Below you will find 11 crystals of space group Cm, together with their transverse speed of sound and shear modulus. These numbers were calculated using UPET 0.3.1 and PET-OMat-S. Unlike the other columns, the mean atomic mass is simply worked out from the formula of each crystal.

```json
[
  {"crystal": "Ni3Au2Sn2", "transverse speed of sound (km/s)": 1.544, "shear modulus (GPa)": 27, "mean atomic mass (u)": 115},
  {"crystal": "Ta2W4CN5", "transverse speed of sound (km/s)": 3.478, "shear modulus (GPa)": 186, "mean atomic mass (u)": 98},
  {"crystal": "SiGe4Sn5", "transverse speed of sound (km/s)": 2.358, "shear modulus (GPa)": 29, "mean atomic mass (u)": 91},
  {"crystal": "Al3GaIn2Sb2As4", "transverse speed of sound (km/s)": 2.549, "shear modulus (GPa)": 30, "mean atomic mass (u)": 77},
  {"crystal": "ZnBeTeS", "transverse speed of sound (km/s)": 2.816, "shear modulus (GPa)": 36, "mean atomic mass (u)": 59},
  {"crystal": "FeCo3Ni", "transverse speed of sound (km/s)": 2.949, "shear modulus (GPa)": 76, "mean atomic mass (u)": 58},
  {"crystal": "AlGa2In3N6", "transverse speed of sound (km/s)": 3.564, "shear modulus (GPa)": 77, "mean atomic mass (u)": 50},
  {"crystal": "Si7Ge8C", "transverse speed of sound (km/s)": 3.606, "shear modulus (GPa)": 52, "mean atomic mass (u)": 49},
  {"crystal": "Si4SnC", "transverse speed of sound (km/s)": 3.443, "shear modulus (GPa)": 40, "mean atomic mass (u)": 41},
  {"crystal": "YSc4InN6", "transverse speed of sound (km/s)": 4.756, "shear modulus (GPa)": 119, "mean atomic mass (u)": 39},
  {"crystal": "Sc4GaInN6", "transverse speed of sound (km/s)": 3.659, "shear modulus (GPa)": 61, "mean atomic mass (u)": 37}
]
```

The highest shear modulus in this table is that of Ta2W4CN5, 186 GPa, while the lowest is that of Ni3Au2Sn2, 27 GPa. Broadly speaking, where the shear modulus is higher, the transverse speed of sound is higher as well. Compared with Sc4GaInN6, Ta2W4CN5 has the higher shear modulus (186 GPa against 61 GPa), yet its transverse speed of sound of 3.478 km/s is lower than the 3.659 km/s of Sc4GaInN6. The 4 crystals that contain nitrogen have a mean shear modulus of 111 GPa, while the rest have a mean of 41 GPa. A calculation like this says nothing about whether all of these crystals can be made. Some exist only on paper.